In this experiment 9 crystals that contain magnesium were calculated with PET-OMAD-S in UPET, and their mean nearest-neighbour distance and density are set out below.

```
crystal   structure  mean nearest-neighbour distance (Å)  density (g/cm³)
Mg2NCl         R-3m                               2.2940            2.930
MgPbSe2        P3m1                               2.6631            5.099
Mg2GeSe3      P-3m1                               2.7453            4.750
MgTe       P6_3/mmc                               2.8136            4.029
MgZn      CsCl type                               2.8174            4.325
Mg2AgAu      P4/mmm                               2.8279            8.431
SrMg3Se4      Pm-3m                               2.8522            4.262
CsMgBr3    P6_3/mmc                               2.8831            4.130
CaMg2Te3      P-3m1                               2.9832            4.762
```

The density and the mean nearest-neighbour distance show no evident connection here. No crystal in the table exceeds CaMg2Te3 in mean nearest-neighbour distance (2.9832 Å), and none falls below Mg2NCl (2.2940 Å).